Crystals that contain indium: minimum direct gap, effective electron mass and effective hole mass

For 17 crystals that contain indium, the table gives the minimum direct gap, effective electron mass and effective hole mass as calculated with mBJ in VASP. PBE supplies the relaxed structures on which these calculations rest. The column of mean atomic mass needs no calculation. We read it off the formula.

| crystal | structure | minimum direct gap (eV) | mean atomic mass (u) | electron mass (mₑ) | hole mass (mₑ) |
|---|---|---|---|---|---|
| Sc2AlInN4 | P2/m | 2.40 | 35.97 | 0.66 | 0.53 |
| ScInSe3 | P6_3/mmc | 0.85 | 79.34 | 0.15 | 0.22 |
| Al3InO6 | R3 | 5.36 | 29.18 | 0.41 | 2.40 |
| AlGa2InSb4 | Pm | 0.34 | 96.04 | 0.04 | 0.09 |
| GaInBN3 | P3m1 | 1.56 | 39.56 | 0.25 | 0.58 |
| LiInO2 | Cmmm | 3.21 | 38.44 | 0.46 | 2.09 |
| Al2GaIn2Sb5 | Cm | 0.77 | 96.21 | 0.06 | 0.13 |
| Al2InAs2P | Imm2 | 1.93 | 58.27 | 0.14 | 0.29 |
| ScInN2 | C2/m | 2.97 | 46.95 | 0.91 | 0.80 |
| ScInN2 | R-3m | 3.36 | 46.95 | 0.86 | 0.50 |
| GaInP2 | R3m | 1.50 | 61.62 | 0.14 | 0.27 |
| In6P5N | C222 | 0.81 | 71.48 | 0.09 | 0.21 |
| GaInN2 | R3m | 1.04 | 53.14 | 0.14 | 0.41 |
| TaInSn2O6 | P4/mmm | 2.61 | 62.92 | 0.32 | 0.67 |
| In2CdTe2Se2 | C2 | 1.50 | 107.88 | 0.19 | 0.33 |
| CsInTeSe | Fmmm | 2.34 | 113.58 | 0.51 | 0.79 |
| YSc2InN4 | I4/mmm | 1.63 | 43.71 | 0.47 | 0.61 |

On the whole, the crystals with the larger effective electron mass also have the larger minimum direct gap. Sc2AlInN4 and Al3InO6 break the tendency. The effective electron mass is larger for Sc2AlInN4 (0.66 mₑ, against 0.41 mₑ), while the minimum direct gap is smaller for Sc2AlInN4 (2.40 eV, against 5.36 eV).